Calculations with LDA in Quantum ESPRESSO supplied the densities of states near the Fermi level for the 10 crystals that contain carbon listed here. The geometries were not optimised in these calculations but taken from an earlier relaxation with PBE. Mean atomic masses follow from the chemical formulas and are therefore not computed quantities.

```
crystal   structure  mean atomic mass (u)  DOS within 0.2 eV of the Fermi level (states/eV per atom)
Mn6Cd2CN     P4/mmm                    58                                                       1.08
Nb2SiC         Pmmn                    56                                                       0.59
Ta3MoC4       Pm-3m                    86                                                       0.41
HfTi2CN2       I4mm                    52                                                       0.33
MoC         WC type                    54                                                       0.21
Si2C           C2/m                    23                                                       0.19
Zr2HfC3       P-3m1                    66                                                       0.15
HfC       rock salt                    95                                                       0.15
Cd3SeC         Pmmm                    86                                                       0.14
Si3GeC          R3m                    34                                                       0.11
```

Among these crystals, Mn6Cd2CN has the highest density of states near the Fermi level, at 1.08 states/eV per atom, and Si3GeC the lowest, at 0.11 states/eV per atom. In this table, the mean atomic mass and the density of states near the Fermi level show no clear relation to each other.